In this example we look at 8 crystals of space group Amm2 that contain germanium. For each of them the table gives the bulk modulus, Young's modulus and density, all calculated with SevenNet-0 using SevenNet 0.13.0. A calculation of this kind does not reveal whether each crystal can be made in practice, and some of the crystals here exist only on paper.

| crystal | bulk modulus (GPa) | Young's modulus (GPa) | density (g/cm³) |
|---|---|---|---|
| Ge4Sn3Pb | 41.53 | 28.6 | 5.72 |
| Sr5CaGeSnO2 | 43.96 | 57.6 | 4.43 |
| Li8TiGeO8 | 77.63 | 104.3 | 2.77 |
| Y2Al2SiGe | 79.58 | 75.3 | 4.56 |
| Ti3CoPd2Ge3 | 134.04 | 92.8 | 7.70 |
| Ta2Si3Ge | 163.64 | 92.8 | 9.25 |
| Mo2Si3Ge | 194.00 | 144.9 | 6.86 |
| WMoSi3Ge | 196.33 | 150.8 | 8.57 |

The bulk modulus and the density generally go up together here: where the bulk modulus is higher, the density is usually higher too. An exception can be found in Li8TiGeO8 and Ge4Sn3Pb. With 77.63 GPa, Li8TiGeO8 has a higher bulk modulus than Ge4Sn3Pb with 41.53 GPa, yet its density (2.77 g/cm³) is lower than the density of Ge4Sn3Pb (5.72 g/cm³).